**Crystals of 5 elements, calculated Poisson's ratio, transverse speed of sound, shear modulus and bulk modulus**

Below are Poisson's ratio, transverse speed of sound, shear modulus and bulk modulus of 7 crystals of 5 elements. All values were calculated with Stillinger-Weber in LAMMPS. Calculations of this kind leave open whether all these crystals can be made. Some exist only on paper.

```
crystal               Poisson's ratio  transverse speed of sound (km/s)  shear modulus (GPa)  bulk modulus (GPa)
CdHg5Te2Se2S2 (C2)              0.336                               1.6                 18.7               50.67
Cd3Hg3Te2SeS3 (P31m)            0.315                               1.8                 22.9               54.05
Zn3CdTe2SeS (Pmm2)              0.308                               2.4                 30.1               68.39
Zn6Cd2TeSeS6 (Pm)               0.306                               2.8                 37.1               83.15
Cd3Hg3TeSe2S3 (P31m)            0.304                               2.0                 25.7               57.10
Zn3CdTeSe2S (Pmm2)              0.293                               2.6                 34.4               71.63
ZnCd3TeSe2S (Cm)                0.275                               2.3                 30.3               57.19
```

Every crystal holds the same rank in transverse speed of sound as in bulk modulus. 4 crystals here contain zinc. Their bulk modulus averages 70.09 GPa, against 53.94 GPa for the others. Of all crystals here, Zn6Cd2TeSeS6 has the highest bulk modulus and CdHg5Te2Se2S2 the lowest.